# A table of layer spacing, energy above the bulk and mean nearest-neighbour distance for sheets that contain molybdenum

The table lists the layer spacing, energy above the bulk and mean nearest-neighbour distance of 8 sheets that contain molybdenum, all calculated with CHGNet 0.3.0+D3(BJ) in the chgnet package.

<table>
<tr><th>crystal</th><th>form</th><th>layer spacing (Å)</th><th>energy above the bulk (J/m²)</th><th>mean nearest-neighbour distance (Å)</th></tr>
<tr><td>MoS2</td><td>3 layers</td><td>6.047</td><td>0.473</td><td>2.405</td></tr>
<tr><td>WMo2S6</td><td>2 layers</td><td>6.077</td><td>0.488</td><td>2.406</td></tr>
<tr><td>WMoS4</td><td>2 layers</td><td>6.113</td><td>0.500</td><td>2.406</td></tr>
<tr><td>MoSeS</td><td>3 layers</td><td>6.203</td><td>0.523</td><td>2.450</td></tr>
<tr><td>MoSe2</td><td>2 layers</td><td>6.354</td><td>0.545</td><td>2.533</td></tr>
<tr><td>WMoSe4</td><td>4 layers</td><td>6.397</td><td>0.543</td><td>2.534</td></tr>
<tr><td>MoTeSe</td><td>4 layers</td><td>6.557</td><td>0.655</td><td>2.607</td></tr>
<tr><td>Ta2Mo2O11</td><td>2 layers</td><td>8.320</td><td>0.457</td><td>1.826</td></tr>
</table>

On the whole, the mean nearest-neighbour distance is larger where the energy above the bulk is higher, although the rule is not strict. One exception is MoSe2, which has a higher energy above the bulk than WMoSe4 (0.545 J/m² against 0.543 J/m²) but a smaller mean nearest-neighbour distance (2.533 Å against 2.534 Å). At 0.655 J/m², the energy above the bulk of MoTeSe is the highest in the table. At the other end stands Ta2Mo2O11, whose energy above the bulk of 0.457 J/m² is the lowest.